# Calculated formation energy, minimum direct gap, density and volume per atom of crystals of space group P4/mmm that contain tellurium

The following values of formation energy, minimum direct gap, density and volume per atom were computed for 8 crystals of space group P4/mmm that contain tellurium. All calculations were performed with r2SCAN in GPAW.

| crystal | formation energy (eV/atom) | minimum direct gap (eV) | density (g/cm³) | volume per atom (Å³) |
|---|---|---|---|---|
| SrLi4Te2Br2 | -1.494 | 2.9 | 3.30 | 29.69 |
| Pb4TeSe2S | -0.602 | 0.3 | 7.90 | 30.10 |
| Pb2TeS | -0.505 | 0.3 | 7.70 | 30.95 |
| Pb2TeSe | -0.553 | 0.4 | 8.01 | 32.18 |
| SrMgTe2 | -1.376 | 1.0 | 4.65 | 32.80 |
| SnPbTe2 | -0.373 | 0.2 | 7.21 | 33.47 |
| SnPb3Te4 | -0.437 | 0.6 | 7.62 | 34.08 |
| SrCaTe2 | -1.953 | 2.1 | 4.51 | 35.23 |

The highest density in the table is found for Pb2TeSe, at 8.01 g/cm³, and the lowest density for SrLi4Te2Br2, at 3.30 g/cm³. If the crystals are compared pairwise, the one with the larger minimum direct gap mostly has the lower density. Exceptions do occur. For Pb2TeSe, a minimum direct gap of 0.4 eV is found together with a density of 8.01 g/cm³, and for SnPbTe2, a minimum direct gap of 0.2 eV together with a density of 7.21 g/cm³. Thus Pb2TeSe has the larger minimum direct gap, but its density is higher. Averaged over the 5 crystals that contain lead, the density comes to 7.69 g/cm³, against 4.15 g/cm³ for the crystals that do not.